## Table of minimum direct gaps for crystals that contain indium

Below are 14 crystals that contain indium with their minimum direct gaps. The values come from rSCAN calculations in GPAW. All structures were first relaxed using r2SCAN+D3(BJ). The mean atomic mass is not a calculated result. It follows from the formula.

```json
[
  {"crystal": "InTe", "structure": "P6_3/mmc", "mean atomic mass (u)": 121, "minimum direct gap (eV)": 0.772},
  {"crystal": "Ga3In5Te8", "structure": "P3m1", "mean atomic mass (u)": 113, "minimum direct gap (eV)": 0.678},
  {"crystal": "In2TeSe", "structure": "P6_3mc", "mean atomic mass (u)": 109, "minimum direct gap (eV)": 0.543},
  {"crystal": "In2TeSe", "structure": "P-6m2", "mean atomic mass (u)": 109, "minimum direct gap (eV)": 0.364},
  {"crystal": "In2TeSe", "structure": "Cm", "mean atomic mass (u)": 109, "minimum direct gap (eV)": 0.670},
  {"crystal": "In8Te3Se3S2", "structure": "Pm", "mean atomic mass (u)": 100, "minimum direct gap (eV)": 0.670},
  {"crystal": "GaIn3Se4", "structure": "Pm", "mean atomic mass (u)": 91, "minimum direct gap (eV)": 0.789},
  {"crystal": "In2SeS", "structure": "P-3m1", "mean atomic mass (u)": 85, "minimum direct gap (eV)": 1.011},
  {"crystal": "Ga4In4Se7S", "structure": "P3m1", "mean atomic mass (u)": 83, "minimum direct gap (eV)": 0.924},
  {"crystal": "Ga7InSe7S", "structure": "P3m1", "mean atomic mass (u)": 74, "minimum direct gap (eV)": 1.323},
  {"crystal": "GaInSeS", "structure": "R3m", "mean atomic mass (u)": 74, "minimum direct gap (eV)": 1.276},
  {"crystal": "InS", "structure": "P6_3/mmc", "mean atomic mass (u)": 73, "minimum direct gap (eV)": 1.238},
  {"crystal": "GaIn3S4", "structure": "Cm", "mean atomic mass (u)": 68, "minimum direct gap (eV)": 1.238},
  {"crystal": "InB5N6", "structure": "P-62m", "mean atomic mass (u)": 21, "minimum direct gap (eV)": 3.660}
]
```

The minimum direct gap ranges from 0.364 eV for In2TeSe (P-6m2) to 3.660 eV for InB5N6. The mean atomic mass tends to fall as the minimum direct gap rises. InTe and In2TeSe (P6_3mc) go against this: InTe has the larger minimum direct gap (0.772 eV against 0.543 eV), yet its mean atomic mass is higher (121 u against 109 u). Likewise, Ga7InSe7S and GaIn3S4 do not follow the pattern. Ga7InSe7S has the larger minimum direct gap, 1.323 eV against 1.238 eV. Its mean atomic mass, however, is higher than the one obtained for GaIn3S4: 74 u compared with 68 u. The 6 crystals that contain tellurium have a mean minimum direct gap of 0.616 eV. The others average 1.432 eV. Calculations of this kind do not show whether all of these crystals can be made, and some exist only on paper.